Calculated maximum gap near the Fermi level and outward shift of the neighbours of point defects in crystals that contain indium

The table below lists the maximum gap near the Fermi level and outward shift of the neighbours of 14 point defects in crystals that contain indium, as calculated with PBE in the unnamed plane-wave code.

```
crystal      crystal structure                                                                       defect  max. gap near the Fermi level (eV)  mean outward shift of neighbours (Å)
Al2InAs2P                 Imm2                                           In-on-P antisite, cell of 30 atoms                                0.51                                 0.203
In4AsPO10                   P1                                   In vacancy (site 4 of 4), cell of 31 atoms                                0.86                                 0.103
Y2Sc2InN5                 C2/m                     N vacancy (next to 1 In, 3 Sc and 2 Y), cell of 29 atoms                                0.30                                 0.060
Sc3InN4                   Pmm2                            In-on-Sc antisite (site 2 of 3), cell of 32 atoms                                1.36                                 0.056
GaInCdSe4                  I-4                                          In-on-Cd antisite, cell of 35 atoms                                1.00                                 0.041
Mg2Al3InO8                  Cm                                    O vacancy (site 6 of 8), cell of 55 atoms                                1.72                                 0.040
YSc2InN4                   R3m                           N vacancy (next to 3 In and 3 Y), cell of 31 atoms                                0.41                                 0.032
Ga5InAsP5                 P3m1                                          As-on-In antisite, cell of 48 atoms                                0.31                                 0.009
Ga2In3As2P3                 Cm                   As-on-In antisite (next to 1 As and 3 P), cell of 30 atoms                                0.48                                −0.011
YSc5In2N8                  R3m                            Sc-on-In antisite (site 2 of 2), cell of 48 atoms                                0.65                                −0.055
Sc2GaInO6                   R3                                    O vacancy (site 1 of 2), cell of 39 atoms                                2.19                                −0.056
GaInAsP                   C222  P-on-As antisite, −2.4% biaxial strain in the (110) plane, cell of 32 atoms                                0.29                                −0.063
AlInAs2                   Ima2                            Al-on-In antisite (site 1 of 2), cell of 32 atoms                                0.51                                −0.134
Al2GaInO6                   Cm                                   O vacancy (next to 1 Ga), cell of 29 atoms                                2.48                                −0.250
```

The outward shifts of the neighbours and maximum gaps near the Fermi level in the table show no consistent connection. The outward shifts of the neighbours range from −0.250 Å for the O vacancy in Al2GaInO6 to 0.203 Å for the In-on-P antisite in Al2InAs2P.